We have now calculated the minimum direct gap, density and volume per atom for 12 crystals of space group P3m1, using PBE in GPAW, and the results are collected in the table. The mean atomic mass is not a calculated result. It follows directly from the formula.

```json
[
  {"crystal": "TiSi7C8", "minimum direct gap (eV)": 1.208, "mean atomic mass (u)": 21, "density (g/cm³)": 3.245, "volume per atom (Å³)": 10.89},
  {"crystal": "Sr3GeSe", "minimum direct gap (eV)": 0.665, "mean atomic mass (u)": 83, "density (g/cm³)": 3.795, "volume per atom (Å³)": 36.27},
  {"crystal": "Si3GeC4", "minimum direct gap (eV)": 3.265, "mean atomic mass (u)": 26, "density (g/cm³)": 3.870, "volume per atom (Å³)": 10.99},
  {"crystal": "Al2SbAs", "minimum direct gap (eV)": 0.282, "mean atomic mass (u)": 63, "density (g/cm³)": 3.893, "volume per atom (Å³)": 26.73},
  {"crystal": "CdS", "minimum direct gap (eV)": 1.050, "mean atomic mass (u)": 72, "density (g/cm³)": 4.634, "volume per atom (Å³)": 25.88},
  {"crystal": "Na2AuBr2Cl", "minimum direct gap (eV)": 1.247, "mean atomic mass (u)": 73, "density (g/cm³)": 4.744, "volume per atom (Å³)": 25.57},
  {"crystal": "Zn3HgS4", "minimum direct gap (eV)": 0.828, "mean atomic mass (u)": 66, "density (g/cm³)": 5.010, "volume per atom (Å³)": 21.75},
  {"crystal": "AgSbSe2", "minimum direct gap (eV)": 0.580, "mean atomic mass (u)": 97, "density (g/cm³)": 5.212, "volume per atom (Å³)": 30.87},
  {"crystal": "ZnCd3Se4", "minimum direct gap (eV)": 0.550, "mean atomic mass (u)": 90, "density (g/cm³)": 5.318, "volume per atom (Å³)": 28.05},
  {"crystal": "LiSbTeSe", "minimum direct gap (eV)": 0.980, "mean atomic mass (u)": 84, "density (g/cm³)": 5.323, "volume per atom (Å³)": 26.15},
  {"crystal": "Zn4Te3Se", "minimum direct gap (eV)": 0.620, "mean atomic mass (u)": 90, "density (g/cm³)": 5.386, "volume per atom (Å³)": 27.88},
  {"crystal": "YGa3N4", "minimum direct gap (eV)": 1.477, "mean atomic mass (u)": 44, "density (g/cm³)": 5.409, "volume per atom (Å³)": 13.59}
]
```

Where the mean atomic mass is higher, the volume per atom is usually larger too. Compare Na2AuBr2Cl with Al2SbAs. The mean atomic mass is higher for Na2AuBr2Cl (73 u against 63 u), but the volume per atom of Na2AuBr2Cl is smaller (25.57 Å³ against 26.73 Å³). Likewise, Zn4Te3Se has a higher mean atomic mass than Sr3GeSe (90 u and 83 u), while its volume per atom is smaller, with 27.88 Å³ for Zn4Te3Se and 36.27 Å³ for Sr3GeSe.

Keep in mind that PBE typically overestimates volumes slightly, and the densities are slightly too low as a result.